We run Quantum ESPRESSO with PBE on 13 crystals that contain strontium and report their calculated elastic constant C13, elastic constant C33 and minimum direct gap in the table.

```
crystal      structure  C13 (GPa)  C33 (GPa)  minimum direct gap (eV)
BaSrSeO         P4/mmm       18.8      85.26                      1.7
SrHf2PbO6       P4/mmm       80.2     324.69                      3.2
Sr2NF             R-3m       27.6      84.51                      1.6
BaSrTeO         P4/mmm       13.5      71.42                      1.3
BaSrF4          P4/mmm       38.7     103.11                      6.6
Sr4Sb2O         I4/mmm       22.4      72.55                      1.1
KSrBr3          P4/mbm        7.9      47.45                      4.0
SrLi4Te2Br2     P4/mmm       12.1      38.38                      2.4
KSrCl3          P4/mbm        9.4      58.22                      4.7
SrGa2P2       P6_3/mmc       29.2     117.53                      0.3
SrLi4Se2Br2     P4/mmm       14.6      39.71                      2.7
BaSrSO          P4/mmm       22.7      93.94                      1.8
SrPbCl4           R-3m       30.6      46.13                      4.1
```

Crystals with a higher elastic constant C33 mostly have a higher elastic constant C13 as well. One exception involves BaSrSeO and SrPbCl4. The elastic constant C33 of BaSrSeO is higher (85.26 GPa against 46.13 GPa), but its elastic constant C13 is lower (18.8 GPa against 30.6 GPa). The comparison of KSrCl3 with SrLi4Se2Br2 gives a further exception. With 58.22 GPa against 39.71 GPa, KSrCl3 has the higher elastic constant C33, while its elastic constant C13 of 9.4 GPa is lower than the 14.6 GPa of SrLi4Se2Br2. The table places SrHf2PbO6 at the top in elastic constant C33, with 324.69 GPa, and SrLi4Te2Br2 at the bottom, with 38.38 GPa. Along the series BaSrSO 93.94 GPa, BaSrSeO 85.26 GPa, BaSrTeO 71.42 GPa, the elastic constant C33 falls at each step down the group.

These results leave open whether all of the crystals can be made. Several exist only on paper.